# Calculated effective hole mass, band gap and effective electron mass for crystals that contain oxygen

For 8 crystals that contain oxygen, we calculated the effective hole mass, band gap and effective electron mass with r2SCAN in the unnamed plane-wave code, and the results are listed in the table. The structures used here had already been relaxed with another method, PBE.

| crystal | structure | hole mass (mₑ) | band gap (eV) | electron mass (mₑ) |
|---|---|---|---|---|
| LuYTa2O8 | P2 | 3.347 | 4.653 | 2.107 |
| SrY4PbO8 | Amm2 | 1.897 | 3.401 | 0.836 |
| AuAsO2 | R-3m | 1.368 | 0.417 | 0.421 |
| Zn2In2CdO6 | R3m | 1.334 | 0.803 | 0.161 |
| YTaPb2O6 | Amm2 | 0.775 | 3.233 | 0.451 |
| KHf2BiO6 | C2/m | 0.727 | 3.369 | 1.424 |
| MgZn5O6 | P3m1 | 0.727 | 1.422 | 0.222 |
| ZrTi2Pb3O9 | P4mm | 0.631 | 2.201 | 1.028 |

On the whole, band gap and effective electron mass move in the same direction here. Crystals with a larger band gap mostly show a larger effective electron mass. The tendency does not hold everywhere. Take SrY4PbO8 and KHf2BiO6: SrY4PbO8 has the larger band gap, 3.401 eV against 3.369 eV, but its effective electron mass of 0.836 mₑ is smaller than the 1.424 mₑ of KHf2BiO6. The largest band gap in the table belongs to LuYTa2O8, at 4.653 eV, and the smallest to AuAsO2, at 0.417 eV.